Computed surface energy, work function and mean nearest-neighbour distance across films with (100) faces

We calculate surface energy, work function and mean nearest-neighbour distance for 8 films with (100) faces with PBEsol, using Quantum ESPRESSO 7.5, and list them below.

```
crystal        crystal structure   film  surface energy (J/m²)  work function (eV)  mean nearest-neighbour distance (Å)
InHg2(100)                I4/mmm  3.7 Å                    0.5                4.00                                3.131
TiNi4W(100)                 C2/m  3.9 Å                    2.9                4.95                                2.545
NiCu2Ag(100)               I-4m2  5.5 Å                    1.7                4.81                                2.535
CaPd2Si2(100)             I4/mmm  8.3 Å                    1.3                4.20                                2.517
NiRuGe2(100)              Pmn2_1  4.7 Å                    1.9                4.71                                2.368
TaNbN2(100)                 Imm2  8.7 Å                    3.6                4.85                                2.105
IrO2(100)                 rutile  9.0 Å                    2.3                6.29                                1.946
HfNbO4(100)                I-4m2  4.0 Å                    0.8                3.50                                1.936
```

The highest surface energy belongs to TaNbN2(100) (3.6 J/m²), the lowest to InHg2(100) (0.5 J/m²). Across the table, work functions and surface energies mostly rise together. Exceptions exist, among them IrO2(100) and TaNbN2(100). The work function of IrO2(100) is larger (6.29 eV versus 4.85 eV), while its surface energy is lower (2.3 J/m² versus 3.6 J/m²).